## Band gap and effective hole mass for a set of crystals that contain barium

This table gives calculated band gap and effective hole mass for 6 crystals that contain barium. The method is WC, and the calculations were done in SIESTA. The structures were relaxed with a different method, r2SCAN, before these calculations. The mean atomic mass is given for reference. It is derived from the formula, not computed.

| crystal | band gap (eV) | hole mass (mₑ) | mean atomic mass (u) |
|---|---|---|---|
| BaAg2SnS4 (I222) | 0.46 | 0.431 | 75 |
| BaSrHf2O6 (Fm-3m) | 3.55 | 1.192 | 68 |
| Ba3Ta2ZnO9 (P-3m1) | 3.35 | 1.229 | 66 |
| Ba3MgNb2O9 (P-3m1) | 2.73 | 1.216 | 51 |
| Ba2SrSi6N2O12 (P3) | 4.77 | 1.957 | 33 |
| BaSr2Si6N2O12 (P-3) | 4.80 | 2.071 | 30 |

Among these crystals, BaSr2Si6N2O12 has the largest effective hole mass (2.071 mₑ) and BaAg2SnS4 the smallest effective hole mass (0.431 mₑ). Crystals with a higher mean atomic mass tend to have a smaller effective hole mass. Not every crystal fits. Ba3Ta2ZnO9 has the higher mean atomic mass (66 u, against 51 u for Ba3MgNb2O9) but the larger effective hole mass (1.229 mₑ, against 1.216 mₑ). Of the crystals listed, 3 contain strontium. Their mean effective hole mass is 1.740 mₑ, while the remaining crystals average 0.959 mₑ. Band gaps from WC usually fall short of measured values.